**Results for point defects in crystals that contain oxygen: maximum gap near the Fermi level and maximum atomic spin moment**

The table below lists the maximum gap near the Fermi level and maximum atomic spin moment of 9 point defects in crystals that contain oxygen, as calculated with HSE06 in VASP 6.6.1. All crystal structures had been relaxed with r2SCAN before the present calculations were made.

```
crystal       crystal structure                                             defect  max. gap near the Fermi level (eV)  max. spin moment of an atom (μB)
Ca3SnO                    Pm-3m                          P-doped, cell of 40 atoms                                 0.2                               0.0
MnNiHO3                  Cmc2_1                       Ni vacancy, cell of 23 atoms                                 1.0                               3.7
TiCd2SnO6                    R3                       Ti vacancy, cell of 39 atoms                                 1.5                               0.7
BiFeO3                      R3c                Bi-on-Fe antisite, cell of 30 atoms                                 2.1                               4.1
Ba2BiSbCl2O4               Amm2  Bi-on-Ba antisite (site 2 of 2), cell of 30 atoms                                 2.6                               0.4
SrSnO3                     Pnma                         Al-doped, cell of 40 atoms                                 3.0                               0.2
SiO2                   P4_12_12                                           12.5% Au                                 3.1                               0.3
MgMnO2                   P2_1/m  Mn-on-Mg antisite (site 2 of 2), cell of 32 atoms                                 3.2                               4.5
MgO2                       Pa-3                                            3.12% B                                 3.4                               0.1
```

The values of maximum gap near the Fermi level do not follow those of maximum atomic spin moment in any recognizable pattern here. Of the crystals in the table, the Mn-on-Mg antisite in MgMnO2 has the largest maximum atomic spin moment, at 4.5 μB, and P-doped Ca3SnO has the smallest, at 0.0 μB.